### Results for crystals that contain bismuth: mean nearest-neighbour distance and density

Below are mean nearest-neighbour distance and density for 13 crystals that contain bismuth, as obtained from calculations with PBE in VASP. Unlike the other columns, the mean atomic mass does not come from the calculations but from the formula.

```
crystal          structure  mean atomic mass (u)  mean nearest-neighbour distance (Å)  density (g/cm³)
NaBiO3                 R-3                    56                                2.182              6.1
NbPb2BiO6             Amm2                    81                                2.070              7.4
CuBi2O6           P4_2/mnm                    64                                2.077              8.0
GaNi2Bi             Pmn2_1                    99                                2.539             10.1
LuBi             rock salt                   192                                3.113             10.6
Ag2Au3Bi               R32                   169                                2.910             13.9
CsLaBi2O7           P4/mmm                    73                                2.263              6.6
YRuBi         half-Heusler                   133                                2.887              8.9
TiBiO3                 R3m                    61                                2.050              7.8
K4TaBiSb2O12        I4/mmm                    49                                2.177              6.0
ScAg3Bi2Se6          P-3m1                   105                                2.868              7.2
Li3Bi             P6_3/mmc                    57                                2.764              4.5
InNi6Bi               Pmm2                    84                                2.562             10.3
```

The highest density in the table belongs to Ag2Au3Bi (13.9 g/cm³), the lowest to Li3Bi (4.5 g/cm³). Where the mean atomic mass is higher, the density is usually higher too. ScAg3Bi2Se6 and CuBi2O6 do not follow this tendency. ScAg3Bi2Se6 has the higher mean atomic mass (105 u against 64 u), but its density is lower (7.2 g/cm³ against 8.0 g/cm³). Although its atoms are heavier, ScAg3Bi2Se6 is less dense than CuBi2O6. This is because its atoms take up more room, 24.257 Å³ per atom against 13.296 Å³, and the difference in volume outweighs the difference in mass. CsLaBi2O7 and TiBiO3 also depart from the tendency. CsLaBi2O7 has the higher mean atomic mass, 73 u compared with 61 u, but its density of 6.6 g/cm³ is lower than the 7.8 g/cm³ of TiBiO3. Comparing CsLaBi2O7 and TiBiO3: CsLaBi2O7 has the heavier atoms but also the larger volume per atom (18.262 Å³ against 12.945 Å³). Since density is mean atomic mass divided by volume per atom, the volume difference decides, and CsLaBi2O7 is less dense. Averaged over the 6 entries that contain oxygen, the density is 7.0 g/cm³, compared with 9.4 g/cm³ for the rest.

The densities here come from PBE, which usually gives slightly larger volumes than measured and therefore slightly lower densities.